**Table of density of states near the Fermi level and mean nearest-neighbour distance for films with (001) faces**

We calculated the density of states near the Fermi level and mean nearest-neighbour distance of 11 films with (001) faces. The method was PBEsol, and the program was SIESTA.

```json
[
  {"crystal": "In(001)", "crystal structure": "I4/mmm", "film": "15.7 Å", "DOS within 0.2 eV of the Fermi level (states/eV per atom)": 0.5, "mean nearest-neighbour distance (Å)": 3.280},
  {"crystal": "Sn(001)", "crystal structure": "fcc", "film": "9.5 Å", "DOS within 0.2 eV of the Fermi level (states/eV per atom)": 0.5, "mean nearest-neighbour distance (Å)": 3.258},
  {"crystal": "LaS(001)", "crystal structure": "rock salt", "film": "8.7 Å", "DOS within 0.2 eV of the Fermi level (states/eV per atom)": 0.4, "mean nearest-neighbour distance (Å)": 2.840},
  {"crystal": "Li9Al4(001)", "crystal structure": "C2/m", "film": "5.2 Å", "DOS within 0.2 eV of the Fermi level (states/eV per atom)": 0.3, "mean nearest-neighbour distance (Å)": 2.695},
  {"crystal": "Cu2Rh(001)", "crystal structure": "I4/mmm", "film": "5.5 Å", "DOS within 0.2 eV of the Fermi level (states/eV per atom)": 1.1, "mean nearest-neighbour distance (Å)": 2.563},
  {"crystal": "CoCu2(001)", "crystal structure": "I4/mmm", "film": "11.0 Å", "DOS within 0.2 eV of the Fermi level (states/eV per atom)": 0.9, "mean nearest-neighbour distance (Å)": 2.454},
  {"crystal": "Ni(001)", "crystal structure": "fcc", "film": "12.1 Å", "DOS within 0.2 eV of the Fermi level (states/eV per atom)": 1.7, "mean nearest-neighbour distance (Å)": 2.421},
  {"crystal": "TiRuSi(001)", "crystal structure": "–", "film": "7 Å, Si at the surface", "DOS within 0.2 eV of the Fermi level (states/eV per atom)": 1.0, "mean nearest-neighbour distance (Å)": 2.414},
  {"crystal": "TiNiSi2(001)", "crystal structure": "Pmmn", "film": "4.8 Å", "DOS within 0.2 eV of the Fermi level (states/eV per atom)": 0.6, "mean nearest-neighbour distance (Å)": 2.362},
  {"crystal": "Sr2CuO4(001)", "crystal structure": "I4/mmm", "film": "18.3 Å", "DOS within 0.2 eV of the Fermi level (states/eV per atom)": 0.7, "mean nearest-neighbour distance (Å)": 2.090},
  {"crystal": "CsO2(001)", "crystal structure": "I4/mmm", "film": "7.1 Å", "DOS within 0.2 eV of the Fermi level (states/eV per atom)": 2.2, "mean nearest-neighbour distance (Å)": 1.832}
]
```

CsO2(001) has the highest density of states near the Fermi level in the table, 2.2 states/eV per atom. Li9Al4(001) has the lowest, 0.3 states/eV per atom. Crystals with a higher density of states near the Fermi level mostly have a smaller mean nearest-neighbour distance. There are exceptions. Compare Cu2Rh(001) and TiNiSi2(001): density of states near the Fermi level 1.1 states/eV per atom and 0.6 states/eV per atom, mean nearest-neighbour distance 2.563 Å and 2.362 Å. Here the crystal with the higher density of states near the Fermi level has the larger mean nearest-neighbour distance, against the trend.